Calculated with SevenNet-0 in SevenNet 0.13.0: substitution energy and change in volume per atom of 9 point defects in crystals that contain lithium.

| crystal | crystal structure | defect | substitution energy (eV) | change in volume (%) |
|---|---|---|---|---|
| Li2TaNbO6 | R3 | As-doped, cell of 40 atoms | 5.377 | 7.9 |
| LiNbO3 | R-3 | Se-doped, cell of 40 atoms | 3.595 | 6.8 |
| LiAl10CuO16 | P2/m | Zn-doped, cell of 28 atoms | 3.183 | 1.4 |
| LiIr | WC type | Pt-doped, cell of 36 atoms | −0.719 | 0.2 |
| Li2Se | antifluorite | As-doped, cell of 48 atoms | 1.945 | −0.4 |
| Li5GaTeN2 | P4/mmm | Sb-doped, cell of 36 atoms | 0.547 | −0.9 |
| Li3Al2Pd3 | Pmm2 | Co-doped, cell of 32 atoms | 1.349 | −1.0 |
| Li4GaAu2Pb | R3m | Sn-doped, cell of 32 atoms | −0.518 | −1.3 |
| Na5Li3 | Im-3m | Mg-doped, cell of 32 atoms | 0.211 | −1.6 |

As-doped Li2TaNbO6 has the highest substitution energy in the table, 5.377 eV. Pt-doped LiIr has the lowest, −0.719 eV. Mostly, the substitution energy is higher in crystals whose change in volume per atom is larger. Pt-doped LiIr and Co-doped Li3Al2Pd3 go against this. Pt-doped LiIr has the larger change in volume per atom (0.2 % against −1.0 %), yet its substitution energy is lower: −0.719 eV against 1.349 eV. Energies are for neutral defects, with atoms taken from or given to the pure elements.